## Computed densities of states near the Fermi level across crystals of space group I4/mmm

This table summarizes densities of states near the Fermi level of 7 crystals of space group I4/mmm, as computed at the BEEF-vdW level with VASP. Prior to these calculations, the geometries were relaxed using PBEsol. No calculation enters the mean atomic mass, which is fixed by the formula.

```
crystal,mean atomic mass (u),DOS within 0.2 eV of the Fermi level (states/eV per atom)
Ta8Cr,166.6,1.236
In,114.8,0.412
Nb8Cr,88.4,1.378
Co5Ni4,58.8,1.002
Fe3Co2,57.1,0.682
Mn8Cr,54.6,1.731
Ti2Co,51.6,0.849
```

Within this table, density of states near the Fermi level gives little indication of mean atomic mass. Across the set, density of states near the Fermi level spans 0.412 states/eV per atom (In) to 1.731 states/eV per atom (Mn8Cr).